## Crystals of space group P4/mmm that contain oxygen and their band gaps

We report the band gaps of 11 crystals of space group P4/mmm that contain oxygen. The values were obtained from AM05 calculations in ABINIT. The calculations used structures that had previously been relaxed with PBE. Unlike the other columns, the mean atomic mass was not calculated but taken from the formula.

| crystal | mean atomic mass (u) | band gap (eV) |
|---|---|---|
| LiScNb2O6 | 33.37 | 0.00 |
| NaScNb2O6 | 34.98 | 0.00 |
| KScNb2O6 | 36.59 | 0.00 |
| TiGe2SnO6 | 40.78 | 1.44 |
| CaTi2SnO6 | 35.05 | 1.62 |
| Ca2ZrTiO6 | 31.52 | 1.63 |
| ZrTiPb2O6 | 64.95 | 1.71 |
| Sr2HfTiO6 | 49.76 | 1.76 |
| BaCaTi2O6 | 36.91 | 1.78 |
| CaHfSO2 | 56.53 | 2.15 |
| ZrHfO4 | 55.62 | 3.27 |

Crystals with a higher mean atomic mass tend to have a larger band gap as well. KScNb2O6 and Ca2ZrTiO6 run against this tendency. KScNb2O6 has the higher mean atomic mass of the two (36.59 u against 31.52 u), yet its band gap is smaller (0.00 eV against 1.63 eV). Separating the 3 crystals that contain niobium from the rest gives mean band gap values of 0.00 eV and 1.92 eV, respectively. NaScNb2O6 and CaTi2SnO6 have nearly the same mean atomic mass, 34.98 u and 35.05 u, but their band gap differs clearly, 0.00 eV against 1.62 eV. Band gaps calculated with AM05 are usually smaller than measured ones.